Below are distance to the site's neighbours, change in volume per atom and maximum gap near the Fermi level of 11 silver-doped crystals. We calculated them with VASP 6.6.1 at the r2SCAN level.

```
crystal	crystal structure	defect	mean distance to neighbours (Å)	change in volume (%)	max. gap near the Fermi level (eV)
MgO	rock salt	Ag-doped, cell of 32 atoms	2.23	2.80	3.552
MgCr2O4	I4_1/amd	Ag-doped, cell of 28 atoms	2.14	2.31	2.196
TiO2	I4_1/amd	Ag-doped, cell of 30 atoms	2.05	1.98	1.271
ZnO	wurtzite	Ag-doped, cell of 36 atoms	2.22	1.56	0.872
NaFeO2	C2/m	Ag-doped, cell of 32 atoms	2.42	1.53	0.521
Na3BiO4	P2/c	Ag-doped, cell of 32 atoms	2.46	1.31	2.094
MgPbSe2	R-3m	Ag-doped, cell of 28 atoms	2.87	-0.23	1.193
BaMg2P2	P-3m1	Ag-doped, cell of 30 atoms	2.67	-0.34	1.356
LiAuF6	R-3	Ag-doped, cell of 32 atoms	1.90	-0.62	1.405
Cd3HgS4	P-43m	Ag-doped, cell of 32 atoms	2.51	-0.72	0.906
MgZn2Te3	P3m1	Ag-doped, cell of 24 atoms	2.75	-0.73	1.661
```

Ag-doped MgO has the largest maximum gap near the Fermi level here (3.552 eV). Ag-doped NaFeO2 has the smallest (0.521 eV). Knowing the maximum gap near the Fermi level tells little about the change in volume per atom here. Averaged over the 5 crystals that contain magnesium, the maximum gap near the Fermi level is 1.992 eV. For the rest it is 1.178 eV.